## Volume per atom, density and formation energy of crystals of space group P-6m2 that contain tellurium

We list below the volume per atom, density and formation energy of 12 crystals of space group P-6m2 that contain tellurium. None of these numbers is measured: all come from PBE calculations run in Quantum ESPRESSO 7.5.

```
crystal,volume per atom (Å³),density (g/cm³),formation energy (eV/atom)
HgSbTe2,38.2,6.275,0.09
Pb6TeSe4S,37.2,6.391,-0.46
Y2Te2S,34.2,4.521,-1.50
Ba6GeTeN2,33.4,5.234,-0.75
Ba6SiTeN2,33.1,5.054,-0.69
Ba6TeCN2,31.4,5.250,-0.23
Sc2Te2Se,30.8,4.574,-1.19
Na6SiTe,29.4,2.074,-0.26
Mn2CdTe3,25.6,6.552,-0.17
Sc2BeP2Te,24.3,3.289,-0.80
Cr2TeSe,21.3,6.039,-0.14
Fe2TeSe,17.9,7.381,0.04
```

The density ranges from 2.074 g/cm³ for Na6SiTe up to 7.381 g/cm³ for Fe2TeSe. On the whole, the formation energy is higher where the density is higher, although this is a tendency and not a strict rule. Ba6GeTeN2 and Na6SiTe go against this. Although Ba6GeTeN2 has the higher density of the two (5.234 g/cm³ and 2.074 g/cm³), its formation energy of -0.75 eV/atom is lower than the -0.26 eV/atom of Na6SiTe. Compare also Pb6TeSe4S with Ba6TeCN2: with 6.391 g/cm³ against 5.250 g/cm³, the density of Pb6TeSe4S is higher, and still the formation energy of Pb6TeSe4S is lower, at -0.46 eV/atom against -0.23 eV/atom for Ba6TeCN2. Averaged over the 4 crystals that contain selenium, the density is 6.096 g/cm³, compared with 4.781 g/cm³ for the remaining crystals.